I ran 12 crystals that contain cobalt through the unnamed plane-wave code at the LDA level. The table gives their mean nearest-neighbour distance and density. The mean atomic mass is not a result of the runs. It comes from the formula.

| crystal | mean atomic mass (u) | mean nearest-neighbour distance (Å) | density (g/cm³) |
|---|---|---|---|
| CoIr (R-3m) | 125.58 | 2.548 | 17.2 |
| FeCo2Pt (C2/m) | 92.20 | 2.474 | 13.2 |
| Co5Pd2Pt (P3m1) | 87.82 | 2.458 | 12.2 |
| Co2W (CdI2 type) | 100.57 | 2.429 | 14.2 |
| Fe2Co3Ni3 (P-4m2) | 58.07 | 2.420 | 9.5 |
| Co4NiSi10 (R-3m) | 38.35 | 2.269 | 5.2 |
| CoAgO2 (R-3m) | 49.70 | 2.052 | 8.2 |
| KCoO2 (P4/nmm) | 32.51 | 2.010 | 4.1 |
| CaCo2O4 (Cmcm) | 31.71 | 1.921 | 5.8 |
| Co3Pd2PtO6 (C2/m) | 56.73 | 1.890 | 9.6 |
| MgCo2O4 (Cmcm) | 29.45 | 1.883 | 6.0 |
| LiCo2O4 (spinel) | 26.97 | 1.861 | 5.2 |

Mean nearest-neighbour distance and mean atomic mass tend to go together. Where the mean nearest-neighbour distance is larger, the mean atomic mass is usually higher too. Co4NiSi10 and Co3Pd2PtO6 go against this. Co4NiSi10 has the larger mean nearest-neighbour distance of the two (2.269 Å against 1.890 Å), but its mean atomic mass is lower: 38.35 u against 56.73 u. CoIr has the largest mean nearest-neighbour distance, at 2.548 Å. LiCo2O4 has the smallest, at 1.861 Å.